This table collects calculated electron affinity, mean nearest-neighbour distance and minimum direct gap for 10 films with (11-20) faces that contain oxygen. All values come from PBEsol calculations carried out in the unnamed plane-wave code.

```
crystal           crystal structure                    film  electron affinity (eV)  mean nearest-neighbour distance (Å)  minimum direct gap (eV)
ScInCu2O4(11-20)              P-3m1                   4.9 Å                     3.9                                 1.87                    0.587
ScZnAlO4(11-20)                 R3m                   6.4 Å                     3.0                                 1.88                    3.220
ScGaO3(11-20)                   R3c                   7.7 Å                     3.9                                 1.90                    2.872
ScZnGaO4(11-20)                 R3m                   4.9 Å                     3.3                                 1.91                    2.540
AlBiO3(11-20)                   R-3                   7.6 Å                     3.4                                 1.92                    2.608
SrBiSbO6(11-20)                P312                   8.2 Å                     5.9                                 2.03                    1.024
InAgO2(11-20)                  R-3m                   6.6 Å                     4.7                                 2.06                    0.553
La2MgHfO6(11-20)                  –  11 Å, O at the surface                     2.0                                 2.09                    3.880
SnPb3O6(11-20)                  R-3                   8.9 Å                     4.6                                 2.11                    0.919
CaZnO2(11-20)                  R-3m                   8.0 Å                     2.7                                 2.13                    1.420
```

The electron affinity is largest for SrBiSbO6(11-20) and smallest for La2MgHfO6(11-20), the two values being 5.9 eV and 2.0 eV. On the whole, the electron affinity is smaller where the minimum direct gap is larger.

Compared with CaZnO2(11-20), ScGaO3(11-20) has the larger minimum direct gap (2.872 eV against 1.420 eV) and yet the larger electron affinity (3.9 eV against 2.7 eV). Another exception concerns SrBiSbO6(11-20) and ScInCu2O4(11-20). Of the two, SrBiSbO6(11-20) has the larger minimum direct gap, 1.024 eV as opposed to 0.587 eV, whereas its electron affinity is larger: 5.9 eV for SrBiSbO6(11-20) and 3.9 eV for ScInCu2O4(11-20). Splitting the table gives a mean electron affinity of 3.0 eV for the 3 crystals that contain zinc and of 4.1 eV for all others.